The following table contains the minimum optical phonon frequency and basal-plane Drude plasma energy of 12 crystals of three elements. All values are calculated, using PBEsol in VASP 6.6.1.

```
crystal            min. optical phonon at Γ (cm⁻¹)  basal-plane Drude plasma energy (eV)
TiMoC (P3m1)                                178.78                                  2.32
In2Ni3Sb (P6/mmm)                            60.62                                  4.25
ScVN2 (R-3m)                                207.29                                  4.53
NiCu2Ru (P4/mmm)                            162.15                                  4.80
LaAg3B2 (P6/mmm)                             86.61                                  5.10
TaNb2Ru3 (P4/mmm)                           −73.76                                  5.68
AgPt2Ru (P3m1)                               43.53                                  5.88
AlRh2Ir (P4/mmm)                            123.39                                  6.37
Cu2AgPt (I-4m2)                             134.20                                  6.56
WMoC (R3m)                                  145.39                                  6.65
Ag2AuSb (P-3m1)                              40.74                                  8.16
PtRhRu2 (I4/mmm)                            164.78                                  8.84
```

Within this set, the basal-plane Drude plasma energy shows no evident dependence on the minimum optical phonon frequency. PtRhRu2 shows the highest basal-plane Drude plasma energy, 8.84 eV, whereas TiMoC shows the lowest, 2.32 eV. The mean basal-plane Drude plasma energy is 7.09 eV among the 3 crystals that contain platinum and 5.32 eV among those that do not. A similar minimum optical phonon frequency does not imply a similar basal-plane Drude plasma energy: NiCu2Ru (162.15 cm⁻¹) and PtRhRu2 (164.78 cm⁻¹) have values of the basal-plane Drude plasma energy of 4.80 eV and 8.84 eV.

Negative values in the phonon table denote imaginary frequencies. Their presence indicates that the structure is not stable in this form.